### Crystals of space group I4/mmm: c-axis phonon-limited resistivity at 300 K and product of resistivity and mean free path

Below are c-axis phonon-limited resistivity at 300 K and product of resistivity and mean free path for 11 crystals of space group I4/mmm. The values were computed with PBEsol, using the unnamed plane-wave code.

```
crystal,c-axis phonon-limited resistivity at 300 K (μΩ cm),resistivity × mean free path (×10⁻¹⁶ Ω m²)
CaRu2P2,12,17.337
HfCd3,37,11.909
LaRh2Ge2,15,15.708
ScAg2,10,15.837
CuAg3,2,8.114
Ag3Au,2,9.230
BaNi2P2,49,9.733
BaRh2P2,37,13.619
NbRe2,17,5.759
SrRh2P2,32,13.920
LaRh2B2C,23,13.521
```

For these crystals, c-axis phonon-limited resistivity at 300 K and product of resistivity and mean free path are not related in any evident way. The largest product of resistivity and mean free path belongs to CaRu2P2, at 17.337 ×10⁻¹⁶ Ω m². The smallest belongs to NbRe2, at 5.759 ×10⁻¹⁶ Ω m².